Calculated density of states near the Fermi level and maximum atomic spin moment of crystals that contain ruthenium

Below are PBE values of density of states near the Fermi level and maximum atomic spin moment for 7 crystals that contain ruthenium, all calculated with Quantum ESPRESSO.

```
crystal,structure,DOS within 0.2 eV of the Fermi level (states/eV per atom),max. spin moment of an atom (μB)
FeCo3Ni3Ru,P-4m2,1.10,2.8
Al3CoCuRu,Amm2,0.45,0.4
FeRuBi2O6,Cm,0.48,3.5
TiTaCoRu,P4mm,0.72,1.4
CoRu3Si4,Pm,0.63,0.5
MnRuAs,P-62m,0.44,3.6
RuOs,Cmmm,1.34,0.6
```

Compared across the table, density of states near the Fermi level and maximum atomic spin moment follow no evident pattern. MnRuAs sits at the bottom of the density of states near the Fermi level range with 0.44 states/eV per atom, and RuOs at the top with 1.34 states/eV per atom.